Each row is one of 11 crystals of space group P2. The columns give the bulk modulus and formation energy. These are calculated values, obtained with SevenNet-0 in SevenNet.

| crystal | bulk modulus (GPa) | formation energy (eV/atom) |
|---|---|---|
| HfSiSn2O8 | 198.0 | -2.308 |
| ZrHfGe2O8 | 167.3 | -2.491 |
| YScTaNbO8 | 137.6 | -3.167 |
| HfTiNb2Si8 | 148.7 | -0.557 |
| ZrHfTiSiO8 | 182.1 | -3.072 |
| Y2TaNbO8 | 127.5 | -3.213 |
| TaNbIn2O8 | 158.4 | -2.302 |
| HfSiGeSnO8 | 210.9 | -2.270 |
| W5Mo3 | 291.2 | -0.018 |
| YScTa2O8 | 144.4 | -3.260 |
| LuScNb2O8 | 144.6 | -3.099 |

The table shows a trend. Where the bulk modulus is higher, the formation energy is mostly higher. Compare HfSiSn2O8 and HfTiNb2Si8. HfSiSn2O8 has the higher bulk modulus, 198.0 GPa against 148.7 GPa. But its formation energy is lower, -2.308 eV/atom against -0.557 eV/atom.

Some of these crystals exist only on paper. The calculations do not show which ones can be made.